The table lists the Poisson's ratio and minimum optical phonon frequency of 7 crystals of space group Immm, calculated with MACE-MPA-0 in MACE.

```
crystal    Poisson's ratio  min. optical phonon at Γ (cm⁻¹)
Cu4Pt                0.342                            81.13
Ni2Au                0.355                           115.18
Fe3Ni2               0.316                            96.23
Zr3V2N5              0.289                           106.77
Nb3RuO8              0.353                            77.49
Hf2GeSnO8            0.283                            66.31
Hf4TiC5              0.207                           119.95
```

In this table, minimum optical phonon frequency and Poisson's ratio show no clear relation. Of all entries, Hf4TiC5 has the highest minimum optical phonon frequency (119.95 cm⁻¹) and Hf2GeSnO8 the lowest (66.31 cm⁻¹).